The table lists the layer spacing, mean nearest-neighbour distance and band gap of 9 sheets that contain iodine. All values were calculated with rev-vdW-DF2 in Quantum ESPRESSO 7.5.

```
crystal                 form  layer spacing (Å)  mean nearest-neighbour distance (Å)  band gap (eV)
Ge2IN               2 layers              9.640                                 2.19           0.84
YCI                 2 layers             10.436                                 2.25           0.00
TiAsI               2 layers              6.309                                 2.63           0.24
TlAuI4              2 layers              6.518                                 2.81           0.28
SrPbPI   parallel, Pb over I              9.263                                 2.99           0.00
CdI2                3 layers              6.865                                 3.01           2.23
GeI2                4 layers              6.907                                 3.02           1.98
SbI3                2 layers              6.922                                 3.04           2.06
TlI                 4 layers              6.503                                 3.33           2.09
```

The mean nearest-neighbour distance of SrPbPI is 2.99 Å, close to the 3.02 Å of GeI2. The band gap, however, is 0.00 eV for SrPbPI and 1.98 eV for GeI2. As a rule, the band gap is larger in the crystals whose mean nearest-neighbour distance is larger. The rule is not strict. The trend fails for SrPbPI and Ge2IN. Their mean nearest-neighbour distance values are 2.99 Å and 2.19 Å. Their band gap values are 0.00 eV and 0.84 eV. The band gap of SrPbPI is smaller, although its mean nearest-neighbour distance is larger.